### Crystals that contain antimony: Young's modulus, volume per atom and density

Listed here are 11 crystals that contain antimony with their Young's modulus, volume per atom and density, as calculated with vdW-DF-cx in SIESTA 5.4.2.

```
crystal,Young's modulus (GPa),volume per atom (Å³),density (g/cm³)
Al3SbAs2 (P3m1),88.07,25.571,3.816
LiMgSb (half-Heusler),44.84,21.978,3.853
Al2SbAs (P-4m2),82.38,26.489,3.928
Sb2S3 (R-3m),66.52,24.058,4.689
AlGa2Sb3 (I-4m2),73.53,29.700,4.955
CsCdSb (P4/nmm),28.60,35.767,5.681
AlTlSb2 (P-4m2),51.17,33.601,5.867
Ga4SbN3 (P-43m),104.92,15.535,5.915
Li2BiSbO6 (R3),88.53,12.259,5.968
AlHgSbSe (R3m),54.20,29.532,6.021
Rh2Sb (antifluorite),125.14,18.312,9.901
```

The highest Young's modulus in the table belongs to Rh2Sb (125.14 GPa), the lowest to CsCdSb (28.60 GPa). On the whole, the Young's modulus is lower where the volume per atom is larger. AlGa2Sb3 has a larger volume per atom than LiMgSb (29.700 Å³ against 21.978 Å³), yet its Young's modulus is higher: 73.53 GPa against 44.84 GPa. I also find the tendency broken by Al2SbAs and Sb2S3. The volume per atom of Al2SbAs is larger, 26.489 Å³ compared with 24.058 Å³ for Sb2S3, but its Young's modulus is higher, at 82.38 GPa against 66.52 GPa.